## Table of minimum direct gap and ionisation energy for films with (010) faces that contain selenium

For each of 6 films with (010) faces that contain selenium, the table gives minimum direct gap and ionisation energy. Values are results of HSE06@PBE calculations carried out with GPAW 26.7.0. The crystal structures had been relaxed with LDA before these calculations.

```
crystal,crystal structure,film,minimum direct gap (eV),ionisation energy (eV)
Pb2SeS(010),C2/m,8.4 Å,1.7,5.0
Zn3SeS2(010),Cc,17.2 Å,3.4,6.6
LiSbSe2(010),Cm,11.2 Å,0.5,4.8
ZnHg2Te2Se(010),–,"13 Å, Se at the surface",1.1,5.4
ZnCd2SeS2(010),Cm,8.0 Å,2.8,6.5
PdPtSe2S2(010),P2_1/c,5.6 Å,0.9,5.6
```

Zn3SeS2(010) has the highest ionisation energy in this set (6.6 eV). The lowest value is that of LiSbSe2(010) (4.8 eV). The minimum direct gap and the ionisation energy broadly rise together: a larger minimum direct gap usually comes with a higher ionisation energy.

A counterexample is Pb2SeS(010) against PdPtSe2S2(010): its minimum direct gap is larger (1.7 eV against 0.9 eV), but its ionisation energy of 5.0 eV is lower than the 5.6 eV of PdPtSe2S2(010). A mean ionisation energy of 6.2 eV is found for the 3 crystals that contain zinc, and one of 5.1 eV for the rest.